The table below lists the longitudinal speed of sound and Debye temperature of 8 crystals that contain antimony, all calculated with PBEsol in VASP.

| crystal | structure | longitudinal speed of sound (km/s) | elastic Debye temperature (K) |
|---|---|---|---|
| Sc2SbP | P4/mmm | 5.594 | 378.7 |
| Ga4SbAs3 | P6_3mc | 4.589 | 303.6 |
| SrCaMg4Sb4 | C2/m | 4.352 | 276.2 |
| GaSb3P4 | Cm | 3.765 | 272.2 |
| Al3GaSb4 | Pm | 4.493 | 270.7 |
| Ga2InSbAs2 | Imm2 | 4.238 | 266.1 |
| In5Sb3As2 | Imm2 | 3.689 | 208.6 |
| CsNa2Sb | Heusler | 2.870 | 165.3 |

Most of the time, the crystals whose longitudinal speed of sound is higher are also the ones whose Debye temperature is higher. Al3GaSb4 and SrCaMg4Sb4 depart from this pattern. The longitudinal speed of sound is higher for Al3GaSb4 (4.493 km/s) than for SrCaMg4Sb4 (4.352 km/s), yet the Debye temperature of Al3GaSb4, at 270.7 K, is lower than the 276.2 K found for SrCaMg4Sb4. The highest Debye temperature we found belongs to Sc2SbP, at 378.7 K. The lowest belongs to CsNa2Sb, at 165.3 K.